## The minimum direct gaps of crystals that contain nitrogen

The minimum direct gaps of 9 crystals that contain nitrogen were calculated with PW91 by means of ABINIT. The values are reported in the table below. The structures used here had previously been relaxed with PBEsol. The mean atomic mass is included for comparison. It is obtained from the formula rather than from the calculations.

```
crystal    structure  mean atomic mass (u)  minimum direct gap (eV)
ScGa2N3         P3m1                  37.7                      2.1
YScAlN3         Amm2                  33.8                      0.5
Si3Ge3N8          R3                  29.6                      3.2
ScAl2GaN4       P4mm                  28.1                      0.8
ScAl2N3         P3m1                  23.5                      3.1
B2PN            P3m1                  16.7                      1.0
RbAlH8N4        P4/n                  12.6                      3.4
BN         rock salt                  12.4                      5.9
BN          wurtzite                  12.4                      8.4
```

- The minimum direct gap ranges from 0.5 eV for YScAlN3 to 8.4 eV for BN (wurtzite).
- In general, a higher mean atomic mass is accompanied by a smaller minimum direct gap, although the relation is not strict.
- The tendency does not hold for Si3Ge3N8 and B2PN. Here Si3Ge3N8 has the higher mean atomic mass (29.6 u, against 16.7 u for B2PN), but its minimum direct gap, 3.2 eV, is larger than the 1.0 eV found for B2PN.
- Although RbAlH8N4 and BN (wurtzite) hardly differ in the mean atomic mass, at 12.6 u and 12.4 u, a clear difference is seen in the minimum direct gap, at 3.4 eV and 8.4 eV.
- A mean minimum direct gap of 5.1 eV is obtained for the 3 crystals that contain boron, as compared with 2.2 eV for the others.

Calculations of this kind do not show whether all of these crystals can be made, and some of them exist only on paper.